The entries of the following table give the minimum direct gaps of 8 crystals of space group P6_3/mmc, as computed with LDA in ABINIT. The crystal structures used here had been relaxed beforehand with PBE. Unlike the other columns, the mean atomic mass does not come from the calculations. It is fixed by the formula of each crystal.

| crystal | minimum direct gap (eV) | mean atomic mass (u) |
|---|---|---|
| AgBiO2 | 1.6 | 87 |
| Hf2SN2 | 1.9 | 83 |
| LiBeBi | 1.3 | 75 |
| NaBiO2 | 1.7 | 66 |
| LiBeSb | 1.5 | 46 |
| LiBeAs | 1.8 | 30 |
| Si | 0.9 | 28 |
| AlN | 3.3 | 20 |

Here the mean atomic mass varies without any evident dependence on the minimum direct gap. For LiBeAs 1.8 eV, LiBeSb 1.5 eV, LiBeBi 1.3 eV, each step down the group of the varying element lowers the minimum direct gap. Among all entries, the largest minimum direct gap is found for AlN and the smallest minimum direct gap for Si, with values of 3.3 eV and 0.9 eV respectively.